Computed formation energy, volume per atom and density of crystals that contain scandium

We calculated the formation energy, volume per atom and density of 11 crystals that contain scandium with AM05 in SIESTA. The table gives the values. Unlike the other columns, the mean atomic mass did not come from the calculations. It followed directly from the formula.

| crystal | structure | formation energy (eV/atom) | volume per atom (Å³) | mean atomic mass (u) | density (g/cm³) |
|---|---|---|---|---|---|
| LiSc | P4/mmm | 0.268 | 21.481 | 25.9 | 2.006 |
| YScAl2O6 | R32 | −3.383 | 9.815 | 28.4 | 4.802 |
| ScV2N2Cl | P-6m2 | −1.258 | 11.950 | 35.1 | 4.871 |
| YSc2N3 | I4/mmm | −2.065 | 12.357 | 36.8 | 4.946 |
| ScCu | Cmcm | −0.190 | 16.891 | 54.3 | 5.333 |
| ScIn2Cu3O6 | C2/m | −1.475 | 13.552 | 46.8 | 5.731 |
| ScAgTeS | Pmm2 | −0.907 | 22.631 | 78.1 | 5.732 |
| Y2Sc2InN5 | R3m | −1.611 | 12.776 | 45.3 | 5.882 |
| Sc2Tl | P6_3/mmc | −0.321 | 22.676 | 98.1 | 7.184 |
| NaScBi2Sb2 | Pm | −0.346 | 26.971 | 121.6 | 7.485 |
| Sc3Au2Pt | P-3m1 | −0.950 | 18.340 | 120.6 | 10.924 |

Crystals with a larger volume per atom mostly had a higher formation energy as well. ScAgTeS did not follow this tendency. Its volume per atom was larger than that of ScCu (22.631 Å³ against 16.891 Å³), yet its formation energy was lower, at −0.907 eV/atom against −0.190 eV/atom. Another exception was found for NaScBi2Sb2 and LiSc. Although the volume per atom of NaScBi2Sb2 was larger (26.971 Å³, compared with 21.481 Å³ for LiSc), its formation energy of −0.346 eV/atom was lower than the 0.268 eV/atom of LiSc.